# The band gap and minimum optical phonon frequency of crystals of space group C2/m that contain selenium

What follows is a set of 8 crystals of space group C2/m that contain selenium, with the band gap and minimum optical phonon frequency of each worked out by calculation with PBEsol in VASP.

```
crystal	band gap (eV)	min. optical phonon at Γ (cm⁻¹)
Y2Si2Se7	0.324	-121.6
InAg7Se4	0.000	-25.3
Tl2BiSbSe4	0.000	39.4
NaTlSb2Se4	0.187	47.3
AlWSe4	0.000	54.3
Mg5ZnSe6	0.973	58.2
Mg3ZnSe4	0.824	69.8
NaLiY2Se4	1.600	80.1
```

A larger band gap tends to go with a higher minimum optical phonon frequency in this table. One pair that breaks the pattern is Y2Si2Se7 and AlWSe4. Although Y2Si2Se7 has a larger band gap (0.324 eV, compared with 0.000 eV for AlWSe4), its minimum optical phonon frequency is lower (-121.6 cm⁻¹, compared with 54.3 cm⁻¹). With PBEsol, calculated band gaps tend to come out smaller than those found by measurement. The phonon frequencies are tabulated below. By convention, imaginary frequencies are given as negative numbers, and any such value indicates that the structure is unstable in this arrangement.